Calculations with rSCAN in GPAW provide the density, lattice parameter a and formation energy of 16 crystals with the rock-salt structure, which are given in the table below. The mean atomic mass follows from the formula and is therefore not a calculated result.

| crystal | density (g/cm³) | a (Å) | mean atomic mass (u) | formation energy (eV/atom) |
|---|---|---|---|---|
| HfC | 12.664 | 4.6403 | 95 | -1.15 |
| BiTe | 8.230 | 6.4763 | 168 | -0.05 |
| ZnO | 6.973 | 4.2638 | 41 | -1.52 |
| CdSe | 6.939 | 5.6795 | 96 | -0.64 |
| ZrC | 6.609 | 4.6989 | 52 | -1.07 |
| InSe | 6.397 | 5.8598 | 97 | -0.54 |
| GeSe | 5.695 | 5.6126 | 76 | -0.14 |
| TiC | 4.922 | 4.3234 | 30 | -1.03 |
| GeS | 4.464 | 5.3807 | 52 | -0.17 |
| AlSe | 4.392 | 5.4314 | 53 | -0.46 |
| SiC | 4.076 | 4.0278 | 20 | 0.50 |
| MgO | 3.606 | 4.2028 | 20 | -2.98 |
| NaBr | 3.254 | 5.9445 | 51 | -1.89 |
| LiF | 2.662 | 4.0150 | 13 | -3.15 |
| NaCl | 2.218 | 5.6045 | 29 | -2.08 |
| NaH | 1.446 | 4.7944 | 12 | -0.28 |

HfC shows the highest density in the table (12.664 g/cm³), while the lowest belongs to NaH (1.446 g/cm³). In general, a higher density goes together with a higher mean atomic mass. Compare ZnO with GeSe. The density is higher for ZnO (6.973 g/cm³, against 5.695 g/cm³), while the mean atomic mass of ZnO is lower (41 u, against 76 u). The volume per atom of GeSe is 22.10 Å³, whereas that of ZnO is 9.69 Å³. This difference outweighs the heavier atoms of GeSe and makes it the less dense crystal. Of the crystals in the table, 3 contain sodium. Their mean density is 2.306 g/cm³, and that of the others 5.971 g/cm³. The density increases at every step of the series TiC 4.922 g/cm³, ZrC 6.609 g/cm³, HfC 12.664 g/cm³, in which one element is replaced by the next one down its group.